Density of states near the Fermi level and work function across a set of films that contain hafnium

The workflow computed density of states near the Fermi level and work function for 6 films that contain hafnium. It used PBEsol as the method and VASP as the program. The results are collected in the following table.

```
crystal,crystal structure,film,DOS within 0.2 eV of the Fermi level (states/eV per atom),work function (eV)
Hf2TaC3(001),I4/mmm,13.6 Å,0.183,3.43
Hf3C2N(100),C2/m,6.8 Å,0.196,3.12
ZrHf2Ti2N5(110),I4/mmm,8.8 Å,0.451,2.31
Hf3W2C5(001),–,"12 Å, W at the surface",0.533,4.10
ZrHfSi2(010),Pmc2_1,10.5 Å,0.649,3.92
HfIr3(111),–,"9 Å, Hf at the surface",1.073,4.93
```

Of all crystals in the table, HfIr3(111) has the highest density of states near the Fermi level, with 1.073 states/eV per atom. Hf2TaC3(001) has the lowest, with 0.183 states/eV per atom. Crystals with a higher density of states near the Fermi level mostly have a larger work function as well.

The tendency does not hold for every pair. For ZrHf2Ti2N5(110), the density of states near the Fermi level is higher than for Hf2TaC3(001) (0.451 states/eV per atom and 0.183 states/eV per atom), but the work function is smaller (2.31 eV and 3.43 eV). The mean density of states near the Fermi level is 0.304 states/eV per atom for the 3 crystals that contain carbon and 0.724 states/eV per atom for all others.